### Calculated minimum optical phonon frequency, formation energy and maximum zone-centre phonon frequency without LO shift of crystals that contain niobium

For 8 crystals that contain niobium, the minimum optical phonon frequency, formation energy and maximum zone-centre phonon frequency without LO shift were calculated in UPET at the PET-OMat-S level and are listed below.

```
crystal,min. optical phonon at Γ (cm⁻¹),formation energy (eV/atom),"max. phonon at Γ, no LO shift (cm⁻¹)"
NaNbCrS4 (P2/m),-86.02,-0.9523,373
HfNb7C2N6 (Pmm2),-98.21,-0.9359,643
HfTiNb2Si4 (Pm),137.67,-0.6958,440
ZrNbSiB (R3m),170.17,-0.4970,528
Ti2NbNiSi8 (Pmm2),-78.71,-0.3466,440
HfNb5 (P2/m),55.85,0.0337,173
NbRu2Mo (P4mm),105.64,0.0549,217
Hf3Nb4 (Fmm2),-49.91,0.0939,167
```

As a general tendency, a higher formation energy goes with a lower maximum zone-centre phonon frequency without LO shift in this table. Compare ZrNbSiB with NaNbCrS4. The formation energy of ZrNbSiB is higher (-0.4970 eV/atom against -0.9523 eV/atom), yet its maximum zone-centre phonon frequency without LO shift (528 cm⁻¹) is higher than that of NaNbCrS4 (373 cm⁻¹). With a formation energy of -0.9523 eV/atom for NaNbCrS4 and -0.9359 eV/atom for HfNb7C2N6, the two are close in formation energy. Their maximum zone-centre phonon frequencies without LO shift, 373 cm⁻¹ and 643 cm⁻¹, are not. Negative entries in the phonon frequency table denote imaginary frequencies. Any such entry means the structure is not stable in this form.